The table lists the density of states near the Fermi level and Fermi velocity of 8 crystals of space group Pmm2 that contain nitrogen. All values were calculated with LDA in FLEUR. The structures were relaxed with a different method, r2SCAN, before these calculations.

| crystal | DOS within 0.2 eV of the Fermi level (states/eV per atom) | mean Fermi velocity (×10⁵ m/s) |
|---|---|---|
| TaMoN2 | 0.39 | 4.42 |
| VWN2 | 0.47 | 3.87 |
| VMoN2 | 0.47 | 3.77 |
| WMoN2 | 0.52 | 5.30 |
| TaNbCN | 0.53 | 3.75 |
| TiNbN2 | 0.62 | 2.80 |
| TiTaCN | 0.76 | 2.64 |
| TiVN2 | 0.79 | 2.13 |

At one end of the density of states near the Fermi level column stands TiVN2 with 0.79 states/eV per atom. At the other end stands TaMoN2 with 0.39 states/eV per atom. As a rule here, the density of states near the Fermi level is lower in crystals whose Fermi velocity is higher. WMoN2 and VWN2 go against this. Although WMoN2 has the higher Fermi velocity of the two (5.30 ×10⁵ m/s and 3.87 ×10⁵ m/s), its density of states near the Fermi level of 0.52 states/eV per atom is higher than the 0.47 states/eV per atom of VWN2. Taken as a group, the 3 crystals that contain titanium have a mean density of states near the Fermi level of 0.72 states/eV per atom. The remaining crystals have a mean of 0.48 states/eV per atom.